Band gap and effective electron mass of crystals that contain selenium

The following table collects calculated band gap and effective electron mass for 10 crystals that contain selenium. We obtain them with TASK in GPAW 26.7.0. Before these calculations, the crystal structures were relaxed with PBEsol. The calculations do not produce the mean atomic mass. It follows from the formula.

```
crystal,structure,band gap (eV),mean atomic mass (u),electron mass (mₑ)
Cd2HgTe2Se,I-4m2,1.1,126.60,0.09
Cd2Hg2SeS3,P3m1,0.9,100.14,0.12
Zn2Cd2TeSe3,P3m1,1.9,90.01,0.16
Cd4TeSe2S,P3m1,1.4,95.91,0.16
Cd6SeS5,P3m1,2.2,76.14,0.20
Zn2Be3CdTe3Se3,P31m,2.7,74.16,0.21
ZnBe3Cd2Te3Se3,P31m,2.6,78.08,0.21
Zn2Cd2SeS3,P3m1,2.7,66.34,0.22
Be2Cd2TeSe3,P3m1,2.5,75.92,0.22
Mg5Cd2Hg3TeSeS8,Pm,1.5,70.56,0.28
```

The mean atomic mass and the effective electron mass tend to move in opposite directions: a higher mean atomic mass usually comes with a smaller effective electron mass. ZnBe3Cd2Te3Se3 runs against this tendency: its mean atomic mass is higher than that of Cd6SeS5 (78.08 u against 76.14 u), yet its effective electron mass is larger (0.21 mₑ against 0.20 mₑ). Of all entries, Mg5Cd2Hg3TeSeS8 has the largest effective electron mass, at 0.28 mₑ, and Cd2HgTe2Se the smallest effective electron mass, at 0.09 mₑ.